### Minimum direct gaps of crystals that contain nitrogen from calculation

The following table gives minimum direct gaps for 17 crystals that contain nitrogen. The values were obtained with HSE06@PBE, as implemented in GPAW 26.7.0. Before these calculations, all structures had been relaxed with r2SCAN. Unlike the other columns, the mean atomic mass requires no calculation beyond the formula.

| crystal | structure | minimum direct gap (eV) | mean atomic mass (u) |
|---|---|---|---|
| LiCNO | R3m | 6.4 | 12 |
| NaN3 | P4/mmm | 3.8 | 16 |
| BeSiN2 | P3m1 | 5.5 | 16 |
| Ca2NF | P-3m1 | 2.6 | 28 |
| SiGe5N8 | Pm | 4.0 | 36 |
| AgCNO | R3m | 3.4 | 37 |
| Ga4N3F3 | Cm | 2.0 | 38 |
| Ge3N4 | I-43d | 3.4 | 39 |
| SrGe6N8 | Imm2 | 4.6 | 42 |
| InAlN2 | P-6m2 | 2.4 | 42 |
| HfSiGe4N8 | R3m | 3.2 | 44 |
| YZrNO2 | Pmma | 2.4 | 45 |
| SrZn2N2 | P-3m1 | 1.7 | 49 |
| GaInN2 | R3m | 1.2 | 53 |
| SrTe2C2N2 | C2/c | 3.3 | 56 |
| YInN2 | P2_1/m | 1.7 | 58 |
| Ba2BeN2 | I4/mmm | 1.7 | 62 |

Among these crystals, the minimum direct gap is largest for LiCNO, at 6.4 eV, and smallest for GaInN2, at 1.2 eV. As a tendency, the mean atomic mass is lower for the crystals with a larger minimum direct gap.

SrGe6N8 does not follow this tendency: its minimum direct gap is larger than that of Ca2NF (4.6 eV compared with 2.6 eV), yet its mean atomic mass is higher (42 u compared with 28 u). Crystals that contain indium, 3 in this table, reach a mean minimum direct gap of 1.8 eV. The remaining crystals have a mean of 3.4 eV. The calculations leave open whether all of these crystals can be made. Some of them have only been proposed on paper.